The band gaps of the 14 crystals that contain oxygen in the following table are calculated values, obtained with HSE06@PBE as implemented in GPAW. The crystal structures used here had been relaxed beforehand with PBE. Unlike the other columns, the mean atomic mass is derived from the formula rather than calculated.

| crystal | mean atomic mass (u) | band gap (eV) |
|---|---|---|
| CaCO3 (Pnma) | 20.0 | 6.93 |
| Li6IClO2 (P4/mmm) | 23.6 | 5.86 |
| LaTaO4 (P2_1/c) | 64.0 | 5.33 |
| Ba2LaTaO6 (C2/m) | 69.1 | 5.31 |
| KZr2BiO6 (Pmm2) | 52.7 | 4.77 |
| NbBO4 (I4_1/amd) | 28.0 | 4.73 |
| Ba3SrBr4O2 (Cm) | 85.1 | 4.68 |
| CaLaInO4 (I4mm) | 51.1 | 4.29 |
| LiO (P6_3/mmc) | 11.5 | 4.22 |
| Na4SnO4 (P-1) | 30.5 | 3.67 |
| Ca2In2O5 (Ima2) | 43.3 | 2.26 |
| Na2Sn2O3 (R-3m) | 47.3 | 2.17 |
| Y2Te2O (P-6m2) | 89.8 | 1.23 |
| Ca6SiGeO2 (Imm2) | 37.3 | 0.82 |

The band gap ranges from 0.82 eV for Ca6SiGeO2 up to 6.93 eV for CaCO3. Across these entries, the mean atomic mass does not follow the band gap in any recognizable way. Although the band gap of NbBO4 (4.73 eV) is almost equal to that of Ba3SrBr4O2 (4.68 eV), their mean atomic masses differ markedly, at 28.0 u and 85.1 u.